For 14 crystals of space group Pmm2, the density, mean nearest-neighbour distance and formation energy were determined by calculation. The method was r2SCAN and the code was VASP 6.6.1. The mean atomic mass comes straight from the formula. It is not an output of the calculations.

| crystal | mean atomic mass (u) | density (g/cm³) | mean nearest-neighbour distance (Å) | formation energy (eV/atom) |
|---|---|---|---|---|
| LiHf2AlO6 | 48.7 | 6.46 | 1.96 | −3.18 |
| Al4AsP3 | 34.5 | 2.72 | 2.38 | −0.72 |
| ZnSnSbP | 84.2 | 5.21 | 2.51 | −0.12 |
| ZrTiV2Si4 | 44.2 | 4.89 | 2.52 | −0.42 |
| TaWSiGe | 116.4 | 12.17 | 2.56 | −0.02 |
| HfTiW2Si4 | 88.3 | 9.44 | 2.58 | −0.20 |
| ScAgTeS | 78.1 | 5.53 | 2.58 | −1.06 |
| TiTa2NbSi4 | 76.9 | 8.20 | 2.61 | −0.33 |
| Ta3Nb3Al2 | 109.4 | 10.44 | 2.63 | −0.19 |
| CsAlTeS | 79.9 | 3.72 | 2.66 | −0.99 |
| RhIr | 147.6 | 17.48 | 2.69 | −0.02 |
| HfTiV2Mo8 | 91.3 | 9.06 | 2.73 | 0.14 |
| HgSnTeS | 119.7 | 7.02 | 2.75 | −0.18 |
| Ag5AuSn2 | 121.7 | 10.72 | 2.94 | 0.00 |

Now compare mean atomic mass and mean nearest-neighbour distance. Crystals with a higher mean atomic mass mostly have a larger mean nearest-neighbour distance as well. This is a tendency, not a strict rule. The trend does not hold for every pair. Compare TaWSiGe with CsAlTeS. The mean atomic mass of TaWSiGe is 116.4 u, that of CsAlTeS is 79.9 u. But the mean nearest-neighbour distance of TaWSiGe is smaller, at 2.56 Å against 2.66 Å. Start with the extremes. Ag5AuSn2 has the largest mean nearest-neighbour distance in the table, at 2.94 Å. LiHf2AlO6 has the smallest, at 1.96 Å.